## Crystals that contain silicon: formation energy, volume per atom and density

For 12 crystals that contain silicon, the formation energy, volume per atom and density below were calculated with PBEsol using VASP 6.6.1. Mean atomic mass is derived from composition and is not a calculated result.

| crystal | structure | formation energy (eV/atom) | volume per atom (Å³) | density (g/cm³) | mean atomic mass (u) |
|---|---|---|---|---|---|
| Au2Si | P6_3/mmc | 0.15 | 16.7 | 14.007 | 140.67 |
| ZrW2Si2 | I4/mmm | −0.29 | 16.3 | 10.489 | 103.01 |
| Pd6Si2Ge | P3 | −0.69 | 14.2 | 9.980 | 85.26 |
| Ni3Pd3Si2Ge | Pm | −0.60 | 12.7 | 9.046 | 69.35 |
| FeCo6RuSi8 | R3 | −0.69 | 10.9 | 6.982 | 45.95 |
| CoPtRuSi6 | Imm2 | −0.50 | 14.1 | 6.835 | 58.18 |
| ZrNb3Si4 | Pmm2 | −0.45 | 15.9 | 6.290 | 60.29 |
| NbInSi2O8 | I-4m2 | −2.55 | 10.6 | 5.101 | 32.66 |
| NbNiSi4 | R-3m | −0.34 | 14.6 | 4.994 | 43.99 |
| Si3Ge4Sn3 | Cm | 0.07 | 25.0 | 4.857 | 73.09 |
| Ti4Si3C | Fmmm | −0.21 | 13.4 | 4.449 | 35.97 |
| TiSiGe2N4O2 | P1 | −1.22 | 14.0 | 3.670 | 30.92 |

Of these crystals, Au2Si has the highest density, at 14.007 g/cm³, and TiSiGe2N4O2 the lowest density, at 3.670 g/cm³. Crystals with a higher density mostly have a higher mean atomic mass. FeCo6RuSi8 and Si3Ge4Sn3 run against the tendency. FeCo6RuSi8 has the higher density, 6.982 g/cm³ against 4.857 g/cm³, yet the lower mean atomic mass, 45.95 u against 73.09 u. The lower density of Si3Ge4Sn3 follows from its volume per atom, 25.0 Å³ against 10.9 Å³ for FeCo6RuSi8, which outweighs its heavier atoms.